We take 11 crystals that contain hafnium and compare their band gap and effective electron mass, calculated with r2SCAN using VASP 6.6.1. Unlike the other columns, the mean atomic mass is fixed by the formula rather than calculated.

| crystal | band gap (eV) | electron mass (mₑ) | mean atomic mass (u) |
|---|---|---|---|
| Hf2N2O (C2/m) | 2.417 | 1.53 | 80 |
| Ba3HfGeO7 (I4mm) | 2.995 | 0.62 | 65 |
| Ba4Zr3HfO12 (P4/mmm) | 3.756 | 0.53 | 60 |
| SrCaHf2O6 (Fm-3m) | 4.302 | 0.50 | 58 |
| ZrHf2GeO8 (Pm) | 4.317 | 0.62 | 54 |
| CaHfO3 (P6_3/mmc) | 4.324 | 0.58 | 53 |
| HfGeO4 (I4_1/amd) | 4.962 | 0.47 | 53 |
| Zr3HfO8 (P-4m2) | 4.674 | 0.90 | 48 |
| HfSiO4 (P6_3mc) | 5.382 | 0.64 | 45 |
| Zr2HfSiO8 (Pmmm) | 2.180 | 0.61 | 43 |
| Mg4ZrHfO8 (C2/m) | 4.570 | 1.20 | 35 |

In this table, mean atomic mass and effective electron mass show no clear relation. The largest effective electron mass belongs to Hf2N2O, at 1.53 mₑ, and the smallest effective electron mass to HfGeO4, at 0.47 mₑ.